Table lists 15 films with (110) faces with electron affinity, minimum direct gap and ionisation energy, calculated with HSE06@PBE in GPAW. Crystal structures were relaxed with PBE before these calculations.

```
crystal      crystal structure                     film  electron affinity (eV)  minimum direct gap (eV)  ionisation energy (eV)
GeSnO4(110)             I4_1md                    4.7 Å                   6.002                      3.6                    9.53
SiO2(110)               rutile                    6.0 Å                   3.462                      6.0                    9.50
SnO2(110)                I-42d                    6.2 Å                   5.854                      3.2                    9.01
Al2O3(110)                C2/m                    5.7 Å                   2.844                      5.7                    8.50
BN(110)            zinc blende                    5.1 Å                   3.347                      4.9                    7.41
ZnS(110)           zinc blende                   15.4 Å                   3.552                      3.3                    6.90
CdSe(110)          zinc blende                   13.2 Å                   4.442                      1.8                    6.25
AlP(110)           zinc blende                   13.6 Å                   4.383                      2.2                    6.18
MgO(110)             rock salt                    6.0 Å                   2.528                      3.6                    6.09
SiC(110)           zinc blende          4.6 Å, H-capped                   2.151                      3.9                    5.88
AlAs(110)          zinc blende                    8.1 Å                   3.942                      2.3                    5.77
Na2Te(110)                   –   8 Å, Na at the surface                   2.518                      2.7                    5.09
Si(110)                diamond         11.6 Å, H-capped                   3.418                      1.6                    5.04
Pb2SeS(110)               P4mm                   15.3 Å                   3.580                      1.2                    4.76
GaSb(110)                    –  13 Å, Sb at the surface                   3.877                      1.0                    4.75
```

SiO2(110) has the largest minimum direct gap in the table, 6.0 eV. GaSb(110) has the smallest, 1.0 eV. Where the minimum direct gap is larger, the ionisation energy is mostly higher too. SiC(110) vs SnO2(110): the minimum direct gap of SiC(110) is larger (3.9 eV vs 3.2 eV), its ionisation energy lower (5.88 eV vs 9.01 eV). Contrary to the trend. 5 crystals contain oxygen. Their mean minimum direct gap is 4.4 eV, against 2.5 eV for the rest.